# Computed ionisation energy and minimum direct gap for films that contain oxygen

Each row is one of 6 films that contain oxygen, and the columns give its ionisation energy and minimum direct gap as calculated with revPBE using SIESTA 5.4.2. The structures used here come from an earlier relaxation with r2SCAN, a different method.

| crystal | crystal structure | film | ionisation energy (eV) | minimum direct gap (eV) |
|---|---|---|---|---|
| CdSnO3(11-20) | R-3 | 8.2 Å | 6.5 | 1.299 |
| ZrSO(100) | P4/nmm | 10.7 Å | 5.6 | 1.541 |
| Sc2TaNbO8(001) | Immm | 3.4 Å | 5.9 | 2.207 |
| HfSnO4(110) | I4_1md | 4.8 Å | 7.5 | 2.503 |
| Na3PN2O6(010) | Imm2 | 5.2 Å | 4.8 | 2.576 |
| NbAlO4(010) | Pbcn | 11.3 Å | 6.5 | 2.732 |

In this table, ionisation energy and minimum direct gap show no clear relation.